### Summary of computed mean nearest-neighbour distance, density and minimum direct gap for crystals that contain nitrogen

The table lists the mean nearest-neighbour distance, density and minimum direct gap of 14 crystals that contain nitrogen, calculated with rVV10 in the unnamed code.

```json
[
  {"crystal": "H8C14N (C2/c)", "mean nearest-neighbour distance (Å)": 1.1697, "density (g/cm³)": 1.4, "minimum direct gap (eV)": 1.5},
  {"crystal": "H13C16NO2 (P-1)", "mean nearest-neighbour distance (Å)": 1.1809, "density (g/cm³)": 1.5, "minimum direct gap (eV)": 0.8},
  {"crystal": "H4CN2O (Pnma)", "mean nearest-neighbour distance (Å)": 1.0859, "density (g/cm³)": 1.5, "minimum direct gap (eV)": 4.9},
  {"crystal": "H12C22SN2O2 (P-1)", "mean nearest-neighbour distance (Å)": 1.2067, "density (g/cm³)": 1.6, "minimum direct gap (eV)": 1.0},
  {"crystal": "H2C4NO (P2_1/c)", "mean nearest-neighbour distance (Å)": 1.2287, "density (g/cm³)": 1.6, "minimum direct gap (eV)": 3.0},
  {"crystal": "H3C8N2O2 (P2_1)", "mean nearest-neighbour distance (Å)": 1.2146, "density (g/cm³)": 1.7, "minimum direct gap (eV)": 1.4},
  {"crystal": "AlBPN (P-6m2)", "mean nearest-neighbour distance (Å)": 1.8338, "density (g/cm³)": 2.1, "minimum direct gap (eV)": 0.8},
  {"crystal": "AlB5N6 (P-6m2)", "mean nearest-neighbour distance (Å)": 1.5315, "density (g/cm³)": 2.3, "minimum direct gap (eV)": 3.3},
  {"crystal": "Al4B4PN7 (Pm)", "mean nearest-neighbour distance (Å)": 1.5998, "density (g/cm³)": 2.5, "minimum direct gap (eV)": 1.0},
  {"crystal": "AlN (wurtzite)", "mean nearest-neighbour distance (Å)": 1.9058, "density (g/cm³)": 3.2, "minimum direct gap (eV)": 4.1},
  {"crystal": "GaB2N3 (R32)", "mean nearest-neighbour distance (Å)": 1.5463, "density (g/cm³)": 3.3, "minimum direct gap (eV)": 0.4},
  {"crystal": "InBPN (P-6m2)", "mean nearest-neighbour distance (Å)": 1.9884, "density (g/cm³)": 3.9, "minimum direct gap (eV)": 0.7},
  {"crystal": "BSbN2 (C2/m)", "mean nearest-neighbour distance (Å)": 1.6259, "density (g/cm³)": 4.7, "minimum direct gap (eV)": 0.8},
  {"crystal": "GaN (Fmm2)", "mean nearest-neighbour distance (Å)": 1.8687, "density (g/cm³)": 4.8, "minimum direct gap (eV)": 1.4}
]
```

Among these crystals, the density reached its maximum of 4.8 g/cm³ for GaN and its minimum of 1.4 g/cm³ for H8C14N. In most cases, a higher density was accompanied by a larger mean nearest-neighbour distance. Compared with AlBPN, GaB2N3 had a higher density (3.3 g/cm³ against 2.1 g/cm³) but a smaller mean nearest-neighbour distance (1.5463 Å against 1.8338 Å), contrary to the trend. The mean density was 1.6 g/cm³ among the 6 crystals that contain carbon and 3.4 g/cm³ among those that did not.